Transverse speed of sound, volume per atom, elastic constant C11 and bulk modulus for a set of crystals of space group I-4m2 that contain selenium

The table lists 15 crystals of space group I-4m2 that contain selenium with their transverse speed of sound, volume per atom, elastic constant C11 and bulk modulus. All values were calculated with PBE in VASP.

| crystal | transverse speed of sound (km/s) | volume per atom (Å³) | C11 (GPa) | bulk modulus (GPa) |
|---|---|---|---|---|
| ScSnSe2I | 1.63 | 34.180 | 47.77 | 37 |
| Cd3Hg2Te4Se | 1.45 | 35.160 | 58.45 | 36 |
| Hg5Te3Se2 | 1.31 | 34.418 | 59.56 | 37 |
| Cd5Te2SeS2 | 1.70 | 30.638 | 69.65 | 44 |
| Mg5Te2SeS2 | 2.22 | 27.942 | 70.94 | 44 |
| Cd3Se2S | 1.74 | 28.529 | 74.07 | 48 |
| Zn2HgTe2Se | 1.72 | 29.682 | 74.09 | 44 |
| ZnCd2Se3 | 1.84 | 27.634 | 77.31 | 49 |
| Mg3Se2S | 2.47 | 25.548 | 77.77 | 49 |
| Mg5Se3S2 | 2.52 | 25.288 | 78.82 | 49 |
| Zn5Te3Se2 | 2.12 | 27.087 | 86.03 | 48 |
| Be2HgTe2Se | 2.10 | 24.906 | 91.35 | 52 |
| Zn5Te2SeS2 | 2.30 | 24.375 | 98.37 | 55 |
| Zn5TeSe2S2 | 2.39 | 23.270 | 104.00 | 59 |
| Be4CdSe5 | 2.90 | 19.490 | 126.37 | 68 |

The bulk modulus ranges from 36 GPa for Cd3Hg2Te4Se to 68 GPa for Be4CdSe5. As a rule, the bulk modulus is lower where the volume per atom is larger. The rule does not always hold.

Among the departures from this tendency is Cd3Se2S. Its volume per atom of 28.529 Å³ exceeds the 27.942 Å³ of Mg5Te2SeS2, whereas its bulk modulus (48 GPa) is higher than the 44 GPa found for Mg5Te2SeS2. Split the table in two. The 4 crystals that contain mercury have a mean bulk modulus of 42 GPa. The remaining ones average 50 GPa.

Not every crystal here may be possible to make. Calculations of this kind cannot tell, and some are known only on paper.